Calculated net spin moment per atom, work function and density of states near the Fermi level of films with (10-10) faces

Calculated values (LDA, SIESTA) of the net spin moment per atom, work function and density of states near the Fermi level are tabulated for 12 films with (10-10) faces. Relaxation of the structures had been done with PBEsol in advance.

```
crystal          crystal structure                     film  net moment per atom (μB)  work function (eV)  DOS within 0.2 eV of the Fermi level (states/eV per atom)
Ti2CrN3(10-10)               P-3m1                    5.1 Å                      0.12               3.624                                                        0.5
NbFe2(10-10)              P6_3/mmc                    8.1 Å                      0.66               4.058                                                        1.6
MnPdTe2(10-10)               P-3m1                   10.7 Å                      0.88               4.983                                                        0.6
Fe3TeSe2(10-10)                  –  10 Å, Te at the surface                      0.95               4.651                                                        1.2
FeSe(10-10)                      –  10 Å, Se at the surface                      1.02               5.046                                                        1.2
Fe3Se2S(10-10)                   –   10 Å, S at the surface                      1.05               5.234                                                        1.3
Mn3Sb2P(10-10)                   –   10 Å, P at the surface                      1.47               4.841                                                        0.8
MnSb(10-10)                      –  10 Å, Sb at the surface                      1.50               4.667                                                        0.8
Mn3BiSb2(10-10)                  –  10 Å, Bi at the surface                      1.50               4.419                                                        0.8
Mn3Sb2As(10-10)                  –  10 Å, As at the surface                      1.51               4.799                                                        0.8
FeNi(10-10)                   R-3m                    4.3 Å                      1.74               4.712                                                        1.1
CrTe(10-10)              NiAs type                   10.5 Å                      1.79               4.700                                                        0.6
```

No clear relation between the work function and the net spin moment per atom is seen in this table.